**Crystals of three elements: calculated elastic constant C11, volume per atom and density**

The table lists the elastic constant C11, volume per atom and density of 12 crystals of three elements, calculated with SevenNet-0 in SevenNet. No calculation is needed for the mean atomic mass, which is determined by the formula.

| crystal | structure | C11 (GPa) | volume per atom (Å³) | density (g/cm³) | mean atomic mass (u) |
|---|---|---|---|---|---|
| Ta2VN3 | P-6m2 | 532.36 | 10.5 | 12.022 | 75.8 |
| MnHgO3 | cubic perovskite | 94.63 | 11.3 | 8.891 | 60.7 |
| TiNi2Sb | P6_3/mmc | 174.56 | 15.0 | 7.968 | 71.8 |
| Hg4TeSe3 | P3m1 | 47.78 | 32.4 | 7.481 | 145.9 |
| Ti3Pb2S2 | R-3m | 101.09 | 20.5 | 7.210 | 88.9 |
| CdPtSe2 | P-3m1 | 44.20 | 26.9 | 7.192 | 116.4 |
| AlAgO2 | R-3m | 263.65 | 11.4 | 6.068 | 41.7 |
| ZnNiTe2 | R3m | 58.28 | 26.2 | 6.004 | 94.8 |
| ScInSe2 | R3m | 56.55 | 26.3 | 5.017 | 79.4 |
| TiNbAl2 | I-4m2 | 152.41 | 16.7 | 4.829 | 48.7 |
| HfSi4Ge5 | I-4m2 | 104.89 | 22.9 | 4.732 | 65.4 |
| Cs3PBr6 | Fm-3m | 27.96 | 42.2 | 3.578 | 90.9 |

The elastic constant C11 is highest for Ta2VN3, at 532.36 GPa, and lowest for Cs3PBr6, at 27.96 GPa. Where the elastic constant C11 is higher, the volume per atom is usually smaller, although the relation is not strict. Compare TiNbAl2 and MnHgO3: the elastic constant C11 is higher for TiNbAl2 (152.41 GPa as opposed to 94.63 GPa), yet the volume per atom of TiNbAl2 is larger, at 16.7 Å³ against 11.3 Å³.